### Table of work function and surface energy for films that contain nickel

I ran LDA calculations in VASP 6.6.1 for 10 films that contain nickel. The table gives their work function and surface energy.

| crystal | crystal structure | film | work function (eV) | surface energy (J/m²) |
|---|---|---|---|---|
| Co2NiGe2(11-20) | P3m1 | 7.7 Å | 5.07 | 1.861 |
| Ni2SiGe(100) | P2_1 | 9.1 Å | 4.86 | 0.818 |
| NiCu(110) | P4/mmm | 10.3 Å | 5.25 | 2.476 |
| NiPdGe2(010) | Pmc2_1 | 5.9 Å | 4.56 | 1.831 |
| Ni3Mo(100) | Pmmn | 4.1 Å | 5.34 | 2.669 |
| Fe2CoNi(110) | P4/mmm | 8.1 Å | 5.15 | 2.423 |
| NiAs2(100) | Pnnm | 9.3 Å | 4.98 | 1.591 |
| NiPd(11-20) | R-3m | 7.9 Å | 5.09 | 2.290 |
| AlNi(110) | CsCl type | 12.0 Å | 4.97 | 1.874 |
| TiCoNiSi6(100) | I4mm | 7.2 Å | 4.93 | 1.730 |

Crystals with a larger work function mostly have a higher surface energy as well. It is a tendency, not a strict rule. NiAs2(100) and NiPdGe2(010) go against this. NiAs2(100) has the larger work function, 4.98 eV against 4.56 eV. Yet its surface energy is lower, 1.591 J/m² against 1.831 J/m².